For 10 crystals that contain fluorine, the bulk modulus and Young's modulus were computed with PBE+U. The program used was SIESTA 5.4.2. The table summarises the results.

<table>
<tr><th>crystal</th><th>structure</th><th>bulk modulus (GPa)</th><th>Young's modulus (GPa)</th></tr>
<tr><td>HfNF</td><td>half-Heusler</td><td>240</td><td>249</td></tr>
<tr><td>ZrZnF6</td><td>Fm-3m</td><td>90</td><td>83</td></tr>
<tr><td>HfNiF6</td><td>Fm-3m</td><td>80</td><td>88</td></tr>
<tr><td>TiNiF6</td><td>Fm-3m</td><td>79</td><td>88</td></tr>
<tr><td>CsMnF3</td><td>cubic perovskite</td><td>68</td><td>87</td></tr>
<tr><td>CsMgF3</td><td>cubic perovskite</td><td>65</td><td>97</td></tr>
<tr><td>CsCdF3</td><td>cubic perovskite</td><td>65</td><td>76</td></tr>
<tr><td>CsCaF3</td><td>cubic perovskite</td><td>52</td><td>69</td></tr>
<tr><td>RbKNiF6</td><td>F-43m</td><td>28</td><td>32</td></tr>
<tr><td>Cs2LiFeF6</td><td>P-3m1</td><td>26</td><td>26</td></tr>
</table>

The table suggests a connection between bulk modulus and Young's modulus. Crystals with a higher bulk modulus usually show a higher Young's modulus as well. The trend does not hold for ZrZnF6 and CsMgF3. Although the bulk modulus of ZrZnF6 is higher (90 GPa compared with 65 GPa), its Young's modulus of 83 GPa is lower than the 97 GPa of CsMgF3. Among these crystals, the bulk modulus is highest for HfNF and lowest for Cs2LiFeF6, with values of 240 GPa and 26 GPa respectively.